### The density, mean nearest-neighbour distance and maximum zone-centre phonon frequency without LO shift of crystals of three elements

The table below lists the density, mean nearest-neighbour distance and maximum zone-centre phonon frequency without LO shift of 13 crystals of three elements, as calculated with LDA in VASP 6.6.1.

| crystal | density (g/cm³) | mean nearest-neighbour distance (Å) | max. phonon at Γ, no LO shift (cm⁻¹) |
|---|---|---|---|
| AgAu2Sn (P-6m2) | 12.5 | 2.7332 | 153.72 |
| Pb5SeS4 (I4/mmm) | 8.1 | 2.9207 | 220.17 |
| TiNbGa2 (Pmmm) | 7.7 | 2.7295 | 280.25 |
| HgPbSe2 (P3m1) | 7.3 | 2.6935 | 177.49 |
| HgCdTe2 (P3m1) | 7.1 | 2.7870 | 150.60 |
| Li2MgTl (Heusler) | 5.7 | 2.8408 | 332.75 |
| In3SbP2 (P3m1) | 5.3 | 2.5666 | 315.32 |
| NbAlO4 (P-4m2) | 5.3 | 1.9069 | 756.26 |
| TiAlCu (half-Heusler) | 5.0 | 2.4666 | 321.28 |
| MgWS4 (P2/c) | 4.8 | 2.3103 | 458.85 |
| GaAlAs2 (P-4m2) | 4.6 | 2.4368 | 373.55 |
| MgZnSe2 (R3m) | 4.4 | 2.4477 | 303.14 |
| ScAlN2 (P-6m2) | 3.6 | 2.0180 | 685.25 |

Crystals with a higher density mostly have a larger mean nearest-neighbour distance as well. The tendency has exceptions. One is NbAlO4, which has a higher density than MgZnSe2 (5.3 g/cm³ against 4.4 g/cm³) but a mean nearest-neighbour distance of 1.9069 Å, smaller than the 2.4477 Å of MgZnSe2. Among the crystals listed, 4 contain aluminium. Their density averages 4.6 g/cm³, compared with 7.0 g/cm³ for the others. No crystal in the table exceeds AgAu2Sn in density, which reaches 12.5 g/cm³ there, and none falls below ScAlN2, at 3.6 g/cm³.